Here are 8 crystals that contain thorium with their band gap and mean nearest-neighbour distance. The values were calculated with optB88-vdW, using VASP.

```
crystal           band gap (eV)  mean nearest-neighbour distance (Å)
ThBrN (P4/nmm)              2.5                                2.686
Th2BrN2Cl (P4mm)            2.5                                2.667
ThSe2 (Pnma)                0.7                                2.998
ThTe2 (Pnma)                0.2                                3.210
ThY (P4/mmm)                0.0                                3.557
Th2In (I4/mcm)              0.0                                3.222
ThRh2 (P6_3/mmc)            0.0                                2.817
Th2Ag (I4/mcm)              0.0                                3.121
```

Of the crystals in the table, ThY has the largest mean nearest-neighbour distance (3.557 Å) and Th2BrN2Cl the smallest mean nearest-neighbour distance (2.667 Å). On the whole, the band gap goes down as the mean nearest-neighbour distance goes up: where the mean nearest-neighbour distance is larger, the band gap is mostly smaller. Compare ThTe2 with ThRh2: the mean nearest-neighbour distance is 3.210 Å for ThTe2 and 2.817 Å for ThRh2, so ThTe2 has the larger mean nearest-neighbour distance. Even so, its band gap of 0.2 eV is larger than the 0.0 eV of ThRh2.